Here are 7 crystals of space group P6_3/mmc with their elastic constant C13 and elastic constant C11, calculated with LDA using the unnamed plane-wave code. Unlike the other columns, the mean atomic mass is simply worked out from the formula.

```
crystal  C13 (GPa)  mean atomic mass (u)  C11 (GPa)
Na2MgZn      15.21                    34       35.4
Na2MgCd      13.89                    46       36.3
Na2MgHg      15.87                    68       40.4
Al           61.48                    27      128.8
NbPbS2       29.61                    91      168.5
TaPbS2       27.74                   113      178.8
ScAlO3      157.80                    24      348.4
```

There is a tendency for a higher elastic constant C11 to come with a higher elastic constant C13. Compare TaPbS2 with Al. The elastic constant C11 of TaPbS2 is higher (178.8 GPa against 128.8 GPa), and still its elastic constant C13 of 27.74 GPa is lower than that of Al, which is 61.48 GPa. ScAlO3 has the highest elastic constant C11 in the table, at 348.4 GPa, and Na2MgZn the lowest, at 35.4 GPa.